How crystals of three elements compare in Debye temperature, band gap, minimum optical phonon frequency and Poisson's ratio

What follows are the calculated Debye temperature, band gap, minimum optical phonon frequency and Poisson's ratio of 15 crystals of three elements. The method was r2SCAN, and the program was the unnamed code.

| crystal | structure | elastic Debye temperature (K) | band gap (eV) | min. optical phonon at Γ (cm⁻¹) | Poisson's ratio |
|---|---|---|---|---|---|
| Ta2PtW | P4/mmm | 285.8 | 0.00 | 43 | 0.3479 |
| Al2CuPt | P3m1 | 315.3 | 0.00 | 80 | 0.3476 |
| Ac2ZnSn | Heusler | 156.1 | 0.00 | 81 | 0.3281 |
| ZnAl2Se4 | I-4 | 289.8 | 2.87 | 85 | 0.2454 |
| Al2SbAs | P-4m2 | 343.5 | 1.08 | 86 | 0.2536 |
| FeAsI | Pmn2_1 | 358.8 | 0.61 | 104 | 0.1934 |
| FePI | Pmn2_1 | 395.5 | 0.65 | 104 | 0.2027 |
| KTiS2 | P-3m1 | 421.2 | 0.00 | 112 | 0.2479 |
| Y3MgN | Pm-3m | 395.8 | 0.00 | 117 | 0.2224 |
| GdGa3O6 | R3 | 486.1 | 3.47 | 126 | 0.3236 |
| TiMoN2 | P6_3/mmc | 835.3 | 0.00 | 129 | 0.2298 |
| NiRuSi4 | P4/mmm | 433.6 | 0.00 | 134 | 0.3604 |
| TaNbC2 | P-4m2 | 427.6 | 0.00 | 140 | 0.3345 |
| Sc3InN4 | Pm-3m | 748.6 | 0.81 | 166 | 0.2155 |
| Mo2SiP | P-6m2 | 575.3 | 0.00 | 204 | 0.2526 |

Look down the table, and a pattern appears. A higher Debye temperature generally goes with a higher minimum optical phonon frequency. The tendency does not hold for GdGa3O6 and TaNbC2. Of the two, GdGa3O6 has the higher Debye temperature, at 486.1 K compared with 427.6 K. But its minimum optical phonon frequency of 126 cm⁻¹ is lower than the 140 cm⁻¹ of TaNbC2.

On average, the minimum optical phonon frequency is 84 cm⁻¹ for the 3 crystals that contain aluminium. For the rest, it is 122 cm⁻¹. Of all the crystals here, Mo2SiP has the highest minimum optical phonon frequency, at 204 cm⁻¹. Ta2PtW has the lowest, at 43 cm⁻¹.